### Minimum direct gap, density and lattice parameter a for crystals of space group P4mm

The table below covers 11 crystals of space group P4mm. For each one it gives the minimum direct gap, density and lattice parameter a as I computed them with vdW-DF-cx in SIESTA 5.4.2.

| crystal | minimum direct gap (eV) | density (g/cm³) | a (Å) |
|---|---|---|---|
| PbSnS2 | 0.6 | 6.453 | 5.0361 |
| BaCaSn2O6 | 0.8 | 6.040 | 5.8221 |
| SnPbO3 | 1.5 | 8.732 | 4.1067 |
| GeSnO2 | 1.7 | 5.797 | 3.7533 |
| MgSnO2 | 1.8 | 4.156 | 3.9064 |
| BaTiO3 | 2.2 | 6.035 | 3.9806 |
| NaNbO3 | 2.5 | 4.360 | 3.9441 |
| LiNbO3 | 2.5 | 3.930 | 3.9052 |
| NaInBrCl | 2.6 | 4.047 | 3.6863 |
| KInBrCl | 2.9 | 3.891 | 3.8487 |
| CsInBrCl | 2.9 | 4.695 | 4.0009 |

As a rough trend, the entries with a higher density have a smaller minimum direct gap. I'd point to CsInBrCl and LiNbO3 as one exception. The density is 4.695 g/cm³ for CsInBrCl and 3.930 g/cm³ for LiNbO3, while the minimum direct gap is 2.9 eV for CsInBrCl and 2.5 eV for LiNbO3, so the minimum direct gap of CsInBrCl is larger despite its higher density. I get a mean minimum direct gap of 1.3 eV for the 5 crystals that contain tin and 2.6 eV for all others.